For 7 crystals of space group Imm2, I calculated the density and reflectance at 589 nm with PBEsol as implemented in VASP 6.6.1. The results are collected in the following table.

| crystal | density (g/cm³) | reflectance at 589 nm (%) |
|---|---|---|
| Be8S7O | 2.4 | 18.0 |
| AlGaTeS2 | 3.8 | 27.0 |
| In4Cu4SeS7 | 5.0 | 27.4 |
| In4Cu4Se5S3 | 5.5 | 28.6 |
| In4Cu4Se7S | 5.7 | 28.9 |
| Au3Sn | 15.7 | 72.9 |
| Ag3Sn | 10.0 | 76.2 |

- The reflectance at 589 nm ranges from 18.0 % for Be8S7O to 76.2 % for Ag3Sn.
- Looking at the densities and reflectances at 589 nm together, a higher density is mostly accompanied by a higher reflectance at 589 nm.
- This does not hold for Au3Sn and Ag3Sn. Although the density of Au3Sn is higher (15.7 g/cm³ compared with 10.0 g/cm³), its reflectance at 589 nm of 72.9 % is lower than the 76.2 % of Ag3Sn.
- I find a mean reflectance at 589 nm of 28.3 % for the 3 crystals that contain indium, and 48.5 % for the rest.